# Point defects in crystals that contain tantalum compared by maximum atomic spin moment and maximum gap near the Fermi level

For 8 point defects in crystals that contain tantalum, we calculated the maximum atomic spin moment and maximum gap near the Fermi level with LAK, using VASP. The results are collected in the table that follows. Before these calculations, each structure was relaxed with another method, PBE.

| crystal | crystal structure | defect | max. spin moment of an atom (μB) | max. gap near the Fermi level (eV) |
|---|---|---|---|---|
| TaNbO5 | Pm | Ta vacancy, cell of 27 atoms | 0.933 | 0.9 |
| LiTaNbAgO6 | C2 | Nb interstitial, cell of 31 atoms | 0.646 | 1.3 |
| Li2TaNbO6 | R3 | Ta vacancy, cell of 39 atoms | 0.903 | 1.9 |
| KLiTa2O6 | Pmm2 | Ta vacancy, cell of 29 atoms | 0.450 | 2.1 |
| LaTaO4 | P2_1/c | Ta vacancy, cell of 23 atoms | 0.376 | 2.7 |
| Lu2TaNbO8 | P2 | Ta-on-Lu antisite (site 1 of 2), cell of 24 atoms | 0.572 | 3.4 |
| Sr2TaAlO6 | Fm-3m | Al-on-Ta antisite, cell of 40 atoms | 0.209 | 4.1 |
| LuYTa2O8 | C2 | Lu-on-Ta antisite (site 1 of 2), cell of 24 atoms | 0.527 | 4.3 |

The maximum gap near the Fermi level ranges from 0.9 eV for the Ta vacancy in TaNbO5 up to 4.3 eV for the Lu-on-Ta antisite in LuYTa2O8. The maximum gap near the Fermi level and the maximum atomic spin moment are broadly linked in an inverse way, in that crystals with a larger maximum gap near the Fermi level mostly show a smaller maximum atomic spin moment. The tendency does not hold everywhere. Compared with the Ta vacancy in KLiTa2O6, the Ta-on-Lu antisite in Lu2TaNbO8 has a larger maximum gap near the Fermi level (3.4 eV against 2.1 eV) but a larger maximum atomic spin moment (0.572 μB against 0.450 μB). A further exception appears with the Lu-on-Ta antisite in LuYTa2O8 and the Ta vacancy in LaTaO4. The maximum gap near the Fermi level of the Lu-on-Ta antisite in LuYTa2O8 is larger, at 4.3 eV compared with 2.7 eV for the Ta vacancy in LaTaO4, but its maximum atomic spin moment, 0.527 μB, is larger than that of the Ta vacancy in LaTaO4, which is 0.376 μB. If we separate the 4 crystals that contain niobium from the rest, the mean maximum gap near the Fermi level comes to 1.9 eV for that group and 3.3 eV for the others.